Computed band gap, electron affinity and ionisation energy of selected films that contain tungsten

The band gap, electron affinity and ionisation energy shown for the following 7 films that contain tungsten were obtained by calculation, with HSE06@PBE as the method and GPAW as the code. These calculations start from structures that had already been relaxed with PBEsol.

| crystal | crystal structure | film | band gap (eV) | electron affinity (eV) | ionisation energy (eV) |
|---|---|---|---|---|---|
| Hf3W2O10(001) | – | 8 Å, W at the surface | 1.4 | 2.979 | 4.330 |
| Hf2WO6(010) | – | 8 Å, W at the surface | 2.9 | 3.236 | 6.088 |
| HfWN2O2(010) | Pc | 15.1 Å | 2.9 | 4.326 | 7.182 |
| WPbO4(001) | I4_1/a | 11.9 Å | 4.3 | 3.597 | 7.870 |
| MgWO4(001) | P2/c | 9.9 Å | 5.0 | 3.354 | 8.394 |
| SrWO4(001) | I4_1/a | 11.8 Å | 6.3 | 2.144 | 8.398 |
| ZnWO4(001) | P2/c | 9.8 Å | 4.7 | 4.305 | 9.051 |

Among these crystals, SrWO4(001) has the largest band gap (6.3 eV) and Hf3W2O10(001) the smallest (1.4 eV). In most cases, a crystal whose band gap is larger also has a higher ionisation energy. The trend does not hold for MgWO4(001) and ZnWO4(001). Although MgWO4(001) has a larger band gap (5.0 eV versus 4.7 eV), its ionisation energy is lower, at 8.394 eV compared with 9.051 eV. On average, the band gap is 2.4 eV for the 3 crystals that contain hafnium, and 5.1 eV for the rest.